For 11 crystals that contain nitrogen, the maximum zone-centre phonon frequency without LO shift, Poisson's ratio, bulk modulus and volume per atom given here were calculated with PBE, using VASP 6.6.1.

```
crystal,structure,"max. phonon at Γ, no LO shift (cm⁻¹)",Poisson's ratio,bulk modulus (GPa),volume per atom (Å³)
AlGaB2N4,P3m1,1167,0.267,234.67,8.567
ScAl2InN4,R-3m,703,0.234,208.77,10.357
RbNbN2,R-3m,617,0.227,122.28,14.789
ScAlN2,P4/mmm,616,0.190,213.02,10.204
YGaN2,P-4m2,583,0.371,124.98,14.953
Ti2MoN3,P-3m1,580,0.288,295.81,9.759
WMoSiN,Pmm2,508,0.330,251.72,12.951
YSc2InN4,I-4m2,493,0.225,175.46,12.775
YInN2,P4/mmm,445,0.231,150.99,14.037
In2PN,P-4m2,417,0.309,81.53,20.838
Sr6BiSbN2,Fm-3m,367,0.173,44.70,28.713
```

Among these crystals, Ti2MoN3 has the highest bulk modulus, at 295.81 GPa, and Sr6BiSbN2 the lowest, at 44.70 GPa. As a rule, though with some exceptions, the crystals with the higher bulk moduli have the smaller volumes per atom. WMoSiN goes against this trend. Its bulk modulus is higher than that of ScAl2InN4, 251.72 GPa against 208.77 GPa. Yet its volume per atom is larger, 12.951 Å³ against 10.357 Å³.